### Table of mean nearest-neighbour distance, bulk modulus, band gap and formation energy for crystals of 5 elements

So far I have finished 6 crystals of 5 elements. The table shows their mean nearest-neighbour distance, bulk modulus, band gap and formation energy, all calculated with PBEsol in VASP 6.6.1.

```
crystal        structure  mean nearest-neighbour distance (Å)  bulk modulus (GPa)  band gap (eV)  formation energy (eV/atom)
Al2GaInSbAs3          Pm                               2.5227                  60            0.0                       -0.22
Sr2Ca2AsPBr2      I4/mmm                               2.9907                  42            0.0                       -1.53
Rb2LuYMg8Sb8        C2/m                               2.9071                  41            0.2                       -0.54
MgZnSi2Sb2As2         C2                               2.4764                  58            0.4                       -0.06
BaSrScTaO6         F-43m                               2.1769                 164            3.1                       -3.29
BaSrTaAlO6         F-43m                               2.1118                 180            3.6                       -3.17
```

The 3 crystals that contain arsenic have a mean band gap of 0.1 eV, while the others average 2.3 eV. As far as I can see, the mean nearest-neighbour distance tends to run against the band gap: where the band gap is larger, the mean nearest-neighbour distance is usually smaller. I note an exception in Rb2LuYMg8Sb8 compared with Al2GaInSbAs3: its band gap is larger (0.2 eV versus 0.0 eV), while its mean nearest-neighbour distance is larger (2.9071 Å versus 2.5227 Å).